Using EAM in LAMMPS, we computed the mean nearest-neighbour distance and surface energy of 10 films with (001) faces. The table summarizes what came out.

```
crystal	crystal structure	film	mean nearest-neighbour distance (Å)	surface energy (J/m²)
WMo6(001)	C2/m	10.4 Å	2.6776	2.6
Co(001)	fcc	15.8 Å	2.4834	2.5
WMo(001)	Pmmm	4.4 Å	2.6807	2.4
AlNi(001)	Pmmn	5.1 Å	2.4546	1.7
Pd(001)	fcc	17.6 Å	2.7311	1.6
AlCu(001)	Pmmn	5.2 Å	2.5109	1.2
Ag3Au(001)	C2/m	4.9 Å	2.7464	1.1
TiAl2(001)	I4_1/amd	18.1 Å	2.8215	1.1
Mg2Ag5(001)	C2/m	19.8 Å	2.8668	0.9
Ag(001)	fcc	10.3 Å	2.8701	0.7
```

The table shows an inverse tendency between surface energy and mean nearest-neighbour distance. A higher surface energy mostly comes with a smaller mean nearest-neighbour distance. WMo6(001) and AlNi(001) go against this tendency. The surface energy of WMo6(001) (2.6 J/m²) is higher than that of AlNi(001) (1.7 J/m²), yet its mean nearest-neighbour distance (2.6776 Å) is larger than the mean nearest-neighbour distance of AlNi(001) (2.4546 Å). The highest surface energy in the table belongs to WMo6(001), and the lowest surface energy belongs to Ag(001). The 3 crystals that contain silver have a mean surface energy of 0.9 J/m². The others average 1.9 J/m².